### Crystals of space group Pm-3n: phonon-limited resistivity at 300 K and mean nearest-neighbour distance

Here we give calculated phonon-limited resistivity at 300 K and mean nearest-neighbour distance for 13 crystals of space group Pm-3n. All values come from r2SCAN runs in the unnamed plane-wave code.

| crystal | resistivity from phonons at 300 K (μΩ cm) | mean nearest-neighbour distance (Å) |
|---|---|---|
| Nb3Os | 24.7 | 2.6492 |
| Mo | 20.6 | 2.5881 |
| Ti3Pd | 82.3 | 2.5948 |
| Ti3Pt | 91.2 | 2.5851 |
| V3Ni | 105.3 | 2.3861 |
| Ta3Pd | 95.5 | 2.6587 |
| Ta3Ir | 17.4 | 2.6459 |
| Ta3Rh | 21.7 | 2.6448 |
| V3Ir | 16.3 | 2.4481 |
| Ta | 82.6 | 2.7222 |
| Nb3Rh | 31.3 | 2.6499 |
| AlMo3 | 21.6 | 2.5461 |
| V3Co | 22.4 | 2.3759 |

No clear link between mean nearest-neighbour distance and phonon-limited resistivity at 300 K appears in these data. For Mo and Ti3Pt, the mean nearest-neighbour distance barely differs (2.5881 Å, 2.5851 Å), while the phonon-limited resistivity at 300 K does (20.6 μΩ cm, 91.2 μΩ cm).